## Table of densities of states near the Fermi level for crystals that contain niobium

This table gives densities of states near the Fermi level for 7 crystals that contain niobium. Calculations done in SIESTA at the PBE level. Crystal structures: relaxed with PBE+D3(BJ) first. The values here were calculated on those. The mean atomic mass column comes from the formula, not from the calculations.

\begin{tabular}{lrrr}
\hline
crystal & structure & mean atomic mass (u) & DOS within 0.2 eV of the Fermi level (states/eV per atom) \\
\hline
NbSbH8 & C2/m & 22 & 0.20 \\
NbSbCl8 & C2/m & 50 & 0.27 \\
ZrHfNbS6 & Cm & 62 & 0.33 \\
NbSeS & P-3m1 & 68 & 0.90 \\
NbPtS4 & P2/m & 69 & 0.61 \\
TaNbSe2S2 & P3m1 & 83 & 0.86 \\
NbWSe2S2 & P3m1 & 83 & 0.46 \\
\hline
\end{tabular}

- NbSeS has the highest density of states near the Fermi level in the table, 0.90 states/eV per atom. NbSbH8 has the lowest, 0.20 states/eV per atom.
- Crystals with a higher density of states near the Fermi level mostly have a higher mean atomic mass too. Not without exceptions.
- NbSeS and NbWSe2S2 go against this. Density of states near the Fermi level: 0.90 states/eV per atom for NbSeS, 0.46 states/eV per atom for NbWSe2S2. Mean atomic mass: 68 u for NbSeS, 83 u for NbWSe2S2. So NbSeS has the higher density of states near the Fermi level but the lower mean atomic mass.
- Split the table. The 3 crystals that contain selenium have a mean density of states near the Fermi level of 0.74 states/eV per atom. The remaining ones have 0.35 states/eV per atom.